### Crystals of space group R-3m: net spin moment per atom and degree of spin polarisation near the Fermi level

The table below covers 9 crystals of space group R-3m and gives the net spin moment per atom and degree of spin polarisation near the Fermi level of each. PBE calculations in the unnamed plane-wave code supply every value.

| crystal | net moment per atom (μB) | degree of spin polarisation (%) |
|---|---|---|
| Al2FeB6 | 0.218 | 72 |
| Ni3Ru | 0.304 | 35 |
| AlCoCu2 | 0.414 | 41 |
| Ni4Pd | 0.605 | 77 |
| Co2Cu3 | 0.635 | 61 |
| Mn2GaTlCo4 | 1.084 | 38 |
| GdYAs2 | 1.744 | 24 |
| FeCo | 2.082 | 64 |
| Fe4Co3 | 2.160 | 61 |

The degree of spin polarisation near the Fermi level varies without any clear dependence on the net spin moment per atom.